## Crystals that contain germanium: calculated volume per atom, elastic constant C13, elastic constant C11 and density

Listed below are 12 crystals that contain germanium with their volume per atom, elastic constant C13, elastic constant C11 and density, all calculated with SevenNet-0 using SevenNet 0.13.0.

\begin{tabular}{lrrrrr}
\hline
crystal & structure & volume per atom (Å³) & C13 (GPa) & C11 (GPa) & density (g/cm³) \\
\hline
ThRu2Ge2 & I4/mmm & 18.6 & 116.48 & 201.1 & 10.37 \\
Ti5Pt5Si2Ge3 & R3m & 17.6 & 132.35 & 178.2 & 9.36 \\
NiPdSiGe & Pmm2 & 13.9 & 121.58 & 150.5 & 7.95 \\
Mn6GeSnC2 & P4/mmm & 11.4 & 148.59 & 309.5 & 7.93 \\
HfGeO4 & P-42\_1m & 11.2 & 144.89 & 255.6 & 7.76 \\
Co2NiGe6 & P-3m1 & 15.4 & 97.78 & 136.6 & 7.34 \\
ZrHfTiGeO8 & I-4 & 10.8 & 127.85 & 345.1 & 6.64 \\
Ge9Pb & R3m & 25.8 & 35.09 & 49.5 & 5.54 \\
Mg2ZrGeO6 & R3 & 11.0 & 74.66 & 270.8 & 4.65 \\
ScAgGe2O6 & R-3 & 14.2 & 23.02 & 218.8 & 4.61 \\
Si5Ge2Pb & R3m & 23.6 & 41.22 & 88.5 & 4.34 \\
Mg2SiGeO6 & R3 & 9.6 & 78.89 & 357.4 & 4.25 \\
\hline
\end{tabular}

As a tendency, the density increases with the elastic constant C13. Compared with ThRu2Ge2, HfGeO4 goes against the tendency. Its elastic constant C13 is higher (144.89 GPa against 116.48 GPa), but its density is lower (7.76 g/cm³ against 10.37 g/cm³). The elastic constant C13 ranges from 23.02 GPa for ScAgGe2O6 to 148.59 GPa for Mn6GeSnC2.

A calculated result does not prove that a crystal can be made. Some of the crystals in this set exist only on paper.